# Numerical experiment: mean nearest-neighbour distance and formation energy of crystals of space group I-4m2 that contain fluorine

The following table gives the mean nearest-neighbour distance and formation energy of 7 crystals of space group I-4m2 that contain fluorine. The values are results of PET-MAD-S 1.6 calculations carried out in UPET.

```
crystal  mean nearest-neighbour distance (Å)  formation energy (eV/atom)
CaMgNF                                  2.25                      -2.057
KScF4                                   2.05                      -3.742
KGaF4                                   1.94                      -2.926
Au4NF                                   2.17                       0.384
CsAlF4                                  1.91                      -3.552
KInF4                                   2.10                      -2.779
KAlF4                                   1.87                      -3.534
```

On the whole, the mean nearest-neighbour distance is larger where the formation energy is higher. The tendency fails for KAlF4 relative to KScF4: the formation energy is higher for KAlF4 (-3.534 eV/atom, as against -3.742 eV/atom), whereas the mean nearest-neighbour distance is smaller (1.87 Å, as against 2.05 Å). The mean nearest-neighbour distance ranges from 1.87 Å for KAlF4 to 2.25 Å for CaMgNF. Replacing one element by the next member down its group raises the mean nearest-neighbour distance each time (KAlF4 1.87 Å, KGaF4 1.94 Å, KInF4 2.10 Å).